The minimum direct gaps of crystals that contain lead

For 7 crystals that contain lead, the minimum direct gaps were calculated with PBEsol, using Quantum ESPRESSO. The results are collected in the table that follows. The atomic positions and cell shapes come from a prior relaxation at the r2SCAN level. Unlike the other columns, the mean atomic mass was not calculated but derived from each formula.

\begin{tabular}{lrr}
\hline
crystal & mean atomic mass (u) & minimum direct gap (eV) \\
\hline
K2PbF6 (Fm-3m) & 44.38 & 3.62 \\
TaPb2BiO6 (Pmm2) & 90.03 & 1.63 \\
Sr2PbO4 (Pbam) & 63.78 & 1.64 \\
BaSn2PbO6 (P4/mmm) & 67.79 & 1.73 \\
TaAlPb2O6 (Pmm2) & 71.83 & 1.52 \\
HgPb3Se2S2 (Cm) & 130.53 & 1.08 \\
ScTaPb2O6 (Pmm2) & 73.63 & 2.71 \\
\hline
\end{tabular}

Crystals with a higher mean atomic mass tend, on the whole, to have a smaller minimum direct gap. The trend fails for ScTaPb2O6 against Sr2PbO4: ScTaPb2O6 leads in mean atomic mass (73.63 u against 63.78 u), but its minimum direct gap is larger (2.71 eV against 1.64 eV). The largest minimum direct gap in the table belongs to K2PbF6 (3.62 eV), the smallest to HgPb3Se2S2 (1.08 eV).